**Calculated density, bulk modulus, longitudinal speed of sound and Young's modulus of crystals that contain boron**

Listed here are 13 crystals that contain boron together with their density, bulk modulus, longitudinal speed of sound and Young's modulus. All values were obtained from SevenNet-0 calculations carried out in SevenNet.

| crystal | structure | density (g/cm³) | bulk modulus (GPa) | longitudinal speed of sound (km/s) | Young's modulus (GPa) |
|---|---|---|---|---|---|
| Al4GaB3Sb8 | Cm | 4.955 | 57.4 | 4.0 | 47.3 |
| AlB4Sb4N | R3m | 5.597 | 85.8 | 4.8 | 85.7 |
| NiPdB | Pmn2_1 | 8.642 | 201.7 | 5.1 | 58.7 |
| Al4BSbAs4 | Imm2 | 4.027 | 69.0 | 5.2 | 79.6 |
| B6Sb5As | P3m1 | 5.876 | 118.9 | 5.5 | 117.5 |
| GePbB2O6 | R-3 | 5.781 | 116.0 | 5.6 | 129.3 |
| B2SbAs | P-4m2 | 5.620 | 122.1 | 5.8 | 134.0 |
| Ti6GaBSb | P-6 | 5.615 | 135.5 | 5.8 | 115.1 |
| TaB2 | P6_3/mmc | 11.364 | 295.1 | 6.4 | 335.7 |
| ScHfB4 | Immm | 7.389 | 193.2 | 6.5 | 236.0 |
| ScNb2VB4 | P1 | 5.971 | 203.8 | 7.2 | 209.9 |
| CrMoB2 | I4_1md | 7.463 | 297.3 | 7.4 | 236.8 |
| MgCdB4C4 | P2/m | 3.663 | 149.2 | 7.7 | 133.0 |

In most cases, a crystal with a higher Young's modulus than another also has the higher longitudinal speed of sound of the two. The tendency does not hold for TaB2 and MgCdB4C4: TaB2 has the higher Young's modulus of the two, 335.7 GPa against 133.0 GPa, but its longitudinal speed of sound, 6.4 km/s, is lower than that of MgCdB4C4, 7.7 km/s.

With almost equal Young's modulus values of 134.0 GPa and 133.0 GPa, B2SbAs and MgCdB4C4 nevertheless show distinctly different longitudinal speed of sound values, 5.8 km/s and 7.7 km/s. The highest longitudinal speed of sound belongs to MgCdB4C4 (7.7 km/s), the lowest to Al4GaB3Sb8 (4.0 km/s).